On the density and mean nearest-neighbour distance of crystals that contain nitrogen

For 9 crystals that contain nitrogen, the table gives the density and mean nearest-neighbour distance as calculated with MACE-MPA-0 in MACE. Mean atomic masses are given by the formula of each crystal and are not calculated results.

```
crystal,structure,density (g/cm³),mean atomic mass (u),mean nearest-neighbour distance (Å)
Ta2WN3,P-6,15.04,98.0,2.05
Ta2NbPN2,Pm,10.51,85.6,2.19
ZrHfN2,P4/mmm,10.35,74.4,2.28
ZrNb7N8,Pmmm,7.89,53.4,2.20
Co4N,P-43m,7.83,49.9,1.75
MgHfN2,P3m1,7.62,57.7,2.09
YAlGa2N4,Pm,5.00,38.9,1.96
Al3Ga2InN6,Pm,4.93,34.9,1.93
Ti4SN4O,Cm,2.76,29.6,1.92
```

No crystal here exceeds Ta2WN3 in density, and none falls below Ti4SN4O. Crystals with a higher mean atomic mass tend to have a higher density as well, though not without exception.

MgHfN2 and ZrNb7N8 depart from this pattern. The mean atomic mass is higher for MgHfN2 (57.7 u) than for ZrNb7N8 (53.4 u), yet the density of MgHfN2, at 7.62 g/cm³, is lower than the 7.89 g/cm³ found for ZrNb7N8. The volume per atom of MgHfN2 is 12.570 Å³, while that of ZrNb7N8 is 11.232 Å³. This difference outweighs the heavier atoms of MgHfN2 and makes it the less dense crystal.